Calculated net spin moment per atom and density of states near the Fermi level are tabulated for 12 crystals that contain titanium. Calculations were done with LDA in VASP.

<table>
<tr><th>crystal</th><th>structure</th><th>net moment per atom (μB)</th><th>DOS within 0.2 eV of the Fermi level (states/eV per atom)</th></tr>
<tr><td>TiMnIn2O6</td><td>P-6m2</td><td>0.347</td><td>0.3</td></tr>
<tr><td>MgTi</td><td>P4/mmm</td><td>0.000</td><td>1.5</td></tr>
<tr><td>TiIn2CoO6</td><td>P-6m2</td><td>0.089</td><td>0.4</td></tr>
<tr><td>NaTiSeS</td><td>Pmm2</td><td>0.193</td><td>0.8</td></tr>
<tr><td>HfTiFe2O6</td><td>R3</td><td>0.400</td><td>0.6</td></tr>
<tr><td>TiIn2FeO6</td><td>P-6m2</td><td>0.230</td><td>0.5</td></tr>
<tr><td>TiTaCu2</td><td>P4/mmm</td><td>0.000</td><td>1.1</td></tr>
<tr><td>TiBr2</td><td>CdI2 type</td><td>0.000</td><td>0.8</td></tr>
<tr><td>TiCu</td><td>Pmma</td><td>0.000</td><td>1.1</td></tr>
<tr><td>TiClF</td><td>P6_3/mmc</td><td>0.249</td><td>0.8</td></tr>
<tr><td>TiAu</td><td>CsCl type</td><td>0.000</td><td>1.7</td></tr>
<tr><td>HfTi2CrN4</td><td>P2/m</td><td>0.130</td><td>0.4</td></tr>
</table>

- A mean net spin moment per atom of 0.267 μB is found for the 4 crystals that contain oxygen, against 0.072 μB for the rest.
- A tendency is seen: as the net spin moment per atom rises, the density of states near the Fermi level mostly falls.
- Compare TiClF (net spin moment per atom 0.249 μB, density of states near the Fermi level 0.8 states/eV per atom) with TiIn2CoO6 (net spin moment per atom 0.089 μB, density of states near the Fermi level 0.4 states/eV per atom). TiClF has the larger net spin moment per atom, yet the higher density of states near the Fermi level.